## Crystals that contain lanthanum: Debye temperature, elastic constant C12 and elastic constant C11

The table below gives the Debye temperature, elastic constant C12 and elastic constant C11 of 8 crystals that contain lanthanum, which I calculated with PET-OMAD-S in UPET 0.3.1.

\begin{tabular}{lrrr}
\hline
crystal & elastic Debye temperature (K) & C12 (GPa) & C11 (GPa) \\
\hline
NaLaO2 (R-3m) & 495 & 132.4 & 322.1 \\
LaRu2As2 (I4/mmm) & 324 & 113.8 & 225.8 \\
La2SO2 (P-3m1) & 331 & 69.9 & 162.4 \\
LaAu (CsCl type) & 118 & 67.3 & 87.3 \\
La3C2I (P-3m1) & 197 & 66.2 & 106.6 \\
LaAg2 (cubic Laves) & 153 & 60.7 & 90.3 \\
LaCu (CsCl type) & 164 & 56.5 & 75.3 \\
LaAg (CsCl type) & 121 & 54.0 & 59.0 \\
\hline
\end{tabular}

On the whole, the elastic constant C11 rises with the elastic constant C12, though not for every pair. LaAu goes against this. Its elastic constant C12 is higher than that of La3C2I (67.3 GPa against 66.2 GPa), yet its elastic constant C11 is lower (87.3 GPa against 106.6 GPa). I find the largest value of elastic constant C12 for NaLaO2, 132.4 GPa, and the smallest for LaAg, 54.0 GPa.